For 10 point defects in crystals that contain indium, we calculated maximum shift of a host atom, density of states near the Fermi level, defect formation energy and outward shift of the neighbours with PBEsol as implemented in VASP, and the results are collected below.

```
crystal    crystal structure                                                                                     defect  max. shift of a host atom (Å)  DOS within 0.4 eV of the Fermi level (states/eV per atom)  defect formation energy (eV)  mean outward shift of neighbours (Å)
MnInNi2              Heusler                                                               Mn vacancy, cell of 31 atoms                           0.05                                                       0.69                          1.47                                  0.04
In2Pd3PCl                R3m                                                        In-on-Cl antisite, cell of 28 atoms                           0.22                                                       0.39                          0.82                                 -0.10
GaInTe2                 R-3m                                                        Ga-on-Te antisite, cell of 28 atoms                           0.22                                                       0.35                          0.68                                 -0.20
AlIn2Sb2N               P3m1                                                               Al vacancy, cell of 23 atoms                           0.43                                                       0.33                          2.62                                  0.04
InAg6Sn               P4/mmm                                                        In-on-Sn antisite, cell of 32 atoms                           0.01                                                       0.31                         -0.18                                 -0.01
GaInSbN                  R3m                                                        Ga-on-In antisite, cell of 28 atoms                           0.21                                                       0.25                          0.16                                 -0.21
InBSbN                   R3m                                                        Sb-on-In antisite, cell of 28 atoms                           0.23                                                       0.18                          1.86                                  0.22
InBP2                    R3m                                            B-on-P antisite (4-fold site), cell of 28 atoms                           0.26                                                       0.16                          0.93                                 -0.15
Al2InBSb4               Pmm2                                                        Sb-on-Al antisite, cell of 32 atoms                           0.66                                                       0.16                          1.65                                  0.26
Al3InAsN3               P3m1  As-on-Al antisite (next to 1 N), +3% biaxial strain in the (0001) plane, cell of 32 atoms                           1.23                                                       0.08                          0.46                                  1.23
```

For most of these crystals, a larger maximum shift of a host atom goes along with a lower density of states near the Fermi level. The tendency does not hold for the In-on-Cl antisite in In2Pd3PCl compared with the In-on-Sn antisite in InAg6Sn. Although the maximum shift of a host atom of the In-on-Cl antisite in In2Pd3PCl is larger, at 0.22 Å against 0.01 Å, its density of states near the Fermi level of 0.39 states/eV per atom is higher than the 0.31 states/eV per atom of the In-on-Sn antisite in InAg6Sn. Averaged over the 3 crystals that contain aluminium, the maximum shift of a host atom is 0.77 Å, compared with 0.17 Å for the rest. Of all entries, the As-on-Al antisite in Al3InAsN3 has the largest maximum shift of a host atom, at 1.23 Å, and the In-on-Sn antisite in InAg6Sn the smallest, at 0.01 Å. Defect energies here are for neutral defects, with atoms taken from or given to the pure elements.